Using UPET 0.3.1 with PET-OMat-S, the change in volume per atom and distance to the site's neighbours were calculated for 11 point defects in crystals that contain gallium, and the results are gathered in the table.

```
crystal     crystal structure                                                                 defect  change in volume (%)  mean distance to neighbours (Å)
GaAlN2                     Cm                                             Si-doped, cell of 36 atoms                 -0.81                             1.80
AlGaInN3                 P3m1                                                                5.56% C                  0.76                             1.98
Ga4PN3                   P3m1                                             Zn-doped, cell of 32 atoms                 -0.04                             2.06
Zn3Ga2O6                  R3m                                                                16.7% N                  0.85                             2.08
Ga3InSbAs3                 Cm                                                                8.33% C                 -4.00                             2.12
GaP                  wurtzite  Si-doped, +0.75% biaxial strain in the (0001) plane, cell of 36 atoms                 -0.35                             2.31
GaCuS2                     Cm                      11.1% Mg, −1% biaxial strain in the (10-10) plane                  1.44                             2.43
AlGa5As6                   R3                                              S-doped, cell of 24 atoms                  0.05                             2.51
Ca3Ga8                   Immm                                                               12.5% Zn                 -2.35                             2.52
Ga7Sb3P4                   Cm                                             Te-doped, cell of 28 atoms                  0.77                             2.74
Mg14ZnGa                 Amm2                                             Ag-doped, cell of 32 atoms                 -1.46                             3.07
```

The change in volume per atom does not follow the distance to the site's neighbours in any clear way across this set. Splitting the table helps here: the 3 crystals that contain nitrogen average 1.95 Å in distance to the site's neighbours, the remaining ones 2.47 Å. Although S-doped AlGa5As6 and Ca3Ga8 with 12.5% Zn are almost identical in distance to the site's neighbours (2.51 Å versus 2.52 Å), they differ noticeably in change in volume per atom (0.05 % versus -2.35 %).